Density, formation energy and mean nearest-neighbour distance of crystals of space group P3m1: calculated values

I calculated the density, formation energy and mean nearest-neighbour distance of 7 crystals of space group P3m1 with SevenNet-0+D3(BJ), using SevenNet, and the values are collected below.

| crystal | density (g/cm³) | formation energy (eV/atom) | mean nearest-neighbour distance (Å) |
|---|---|---|---|
| MgSiN2 | 3.1 | -1.03 | 1.789 |
| YAlO3 | 4.7 | -3.10 | 1.989 |
| HfSn3SeS7 | 5.2 | -0.81 | 2.582 |
| LaScO3 | 5.6 | -3.47 | 2.188 |
| ZnCdHgTe3 | 6.5 | -0.28 | 2.735 |
| Bi4Sb2Te5Se | 7.7 | -0.22 | 3.046 |
| Bi2TeSe | 8.2 | -0.29 | 3.019 |

The largest mean nearest-neighbour distance I found is that of Bi4Sb2Te5Se (3.046 Å). The smallest mean nearest-neighbour distance is that of MgSiN2 (1.789 Å). Broadly, the mean nearest-neighbour distance rises with the density across the table, though not in every case. An exception to this tendency: LaScO3 has a density of 5.6 g/cm³, above the 5.2 g/cm³ of HfSn3SeS7, but its mean nearest-neighbour distance (2.188 Å) is smaller than that of HfSn3SeS7 (2.582 Å).

Some of these crystals exist only on paper, and calculations like these do not tell whether all of them can be made.